### Calculated maximum atomic spin moment and maximum gap near the Fermi level of point defects in crystals that contain magnesium

For 18 point defects in crystals that contain magnesium, the maximum atomic spin moment and maximum gap near the Fermi level given in the table were obtained from SCAN calculations performed with VASP. The crystal structures used in these calculations had previously been relaxed at the r2SCAN level.

```
crystal,crystal structure,defect,max. spin moment of an atom (μB),max. gap near the Fermi level (eV)
MgSiP2O8,Amm2,"P vacancy (site 2 of 2), cell of 23 atoms",0.72,3.008
MgV2O6,C2/m,"Mg-on-V antisite, cell of 27 atoms",0.42,1.700
MgMnO2,C2/m,"Fe-doped, cell of 32 atoms",4.49,1.394
MgAl2H8,–,"Al vacancy, sheet, cell of 43 atoms",0.37,2.452
MgSiO3,Cmcm,25% Bi,0.42,3.046
Mg2SeS,R3m,"H interstitial, cell of 33 atoms",0.30,1.422
Mg4TeSe3,P-43m,"Mg vacancy, cell of 31 atoms",0.32,2.133
Mg3In2SiO8,Cm,"In vacancy (site 1 of 2), cell of 27 atoms",0.63,2.187
Mg2ZnCdS2O2,Pm,25% N,0.54,0.311
MgZn2O3,Imm2,10% Mn,4.41,0.832
MgScSe2I,I-4m2,"Zr-doped, cell of 25 atoms",0.60,1.748
MgCdS2,P3m1,"As-doped, cell of 36 atoms",0.29,1.633
MgS,wurtzite,6.25% As,0.33,2.461
MgSiAs2,I-42d,"As vacancy, cell of 31 atoms",0.11,0.337
MgTe,wurtzite,"Li interstitial, cell of 37 atoms",0.08,2.136
Mg2SiO4,Cmc2_1,"Ga-doped, cell of 42 atoms",0.14,5.334
MgTiO3,R-3,16.7% P,0.37,0.884
MgO,rock salt,"close pair of N dopants, cell of 32 atoms",0.59,3.710
```

Comparing the maximum gap near the Fermi level with the maximum atomic spin moment, we find no clear trend in this table. Of all entries, Ga-doped Mg2SiO4 shows the largest maximum gap near the Fermi level, 5.334 eV, and Mg2ZnCdS2O2 with 25% N the smallest, 0.311 eV.